Defect formation energy and gap between filled and empty levels of point defects in crystals that contain oxygen

Take 12 point defects in crystals that contain oxygen. Their defect formation energy and gap between filled and empty levels were worked out with LDA in VASP, and that is what the table shows.

```
crystal    crystal structure                                               defect  defect formation energy (eV)  gap between filled and empty levels (eV)
NaLiNb2O6                 R3                  Na-on-Li antisite, cell of 40 atoms                         0.321                                      4.01
TiSiN2O                 P2_1                  Si-on-Ti antisite, cell of 30 atoms                         0.369                                      2.40
GeO2                  P3_221                          O vacancy, cell of 26 atoms                         0.585                                      3.36
MgZn4CdO6                 R3                    Cu interstitial, cell of 25 atoms                         3.500                                      0.00
Li2MnO3                 C2/m           Li vacancy (site 3 of 3), cell of 35 atoms                         4.282                                      0.00
PbTiO3                  P4mm                         Pb vacancy, cell of 29 atoms                         4.348                                      0.49
ScZnInO4                 R3m  O vacancy (next to 3 In and 1 Zn), cell of 27 atoms                         4.732                                      1.25
Ga3PO7                   R3m            O vacancy (1-fold site), cell of 32 atoms                         5.348                                      2.53
K2TaNbO6              P4/mmm  O vacancy (next to 1 Nb and 1 Ta), cell of 29 atoms                         6.112                                      0.00
LaYO3                 P2_1/m                         La vacancy, cell of 29 atoms                        12.887                                      0.00
LiNbO3                   R3c                  Li-on-Nb antisite, cell of 40 atoms                        13.505                                      0.00
La2Si3O9              P6_3/m                         La vacancy, cell of 27 atoms                        15.847                                      0.00
```

- The La vacancy in La2Si3O9 comes out with the highest defect formation energy in the table, 15.847 eV, while the Na-on-Li antisite in NaLiNb2O6 has the lowest, 0.321 eV.
- On the whole, the higher the defect formation energy, the smaller the gap between filled and empty levels, as a rule rather than without fail.
- The tendency does not hold for every pair. The O vacancy in Ga3PO7 has the higher defect formation energy (5.348 eV against 3.500 eV for the Cu interstitial in MgZn4CdO6), yet its gap between filled and empty levels of 2.53 eV is larger than that of the Cu interstitial in MgZn4CdO6, at 0.00 eV.

The energies are for atoms exchanged with the pure elements, and the defects are neutral.